A computational survey of volume per atom, lattice parameter c and minimum direct gap in crystals of space group R-3c

For 10 crystals of space group R-3c, the volume per atom, lattice parameter c and minimum direct gap given below were computed with SIESTA at the PBEsol+D3 level.

| crystal | volume per atom (Å³) | c (Å) | minimum direct gap (eV) |
|---|---|---|---|
| Al2O3 | 8.5 | 12.960 | 6.035 |
| MgCO3 | 9.2 | 14.729 | 5.500 |
| LaAlO3 | 10.7 | 13.020 | 3.822 |
| CdCO3 | 11.2 | 15.745 | 3.840 |
| CaCO3 | 12.0 | 16.741 | 4.979 |
| In2O3 | 12.9 | 14.475 | 1.070 |
| SrCO3 | 14.1 | 18.232 | 4.936 |
| BaCO3 | 16.4 | 19.706 | 4.460 |
| LaAlS3 | 20.0 | 15.250 | 1.258 |
| LaAlSe3 | 23.4 | 15.896 | 0.695 |

Of all entries, LaAlSe3 shows the largest volume per atom, 23.4 Å³, whereas the volume per atom of Al2O3, 8.5 Å³, is the smallest. The minimum direct gap generally runs counter to the volume per atom, being smaller in crystals whose volume per atom is larger. One departure from the trend concerns SrCO3 and LaAlO3: the volume per atom of SrCO3 is larger (14.1 Å³ versus 10.7 Å³), yet its minimum direct gap (4.936 eV) is larger than that of LaAlO3 (3.822 eV). Separating the 3 crystals that contain lanthanum from the rest gives mean volume per atom values of 18.0 Å³ and 12.0 Å³, respectively.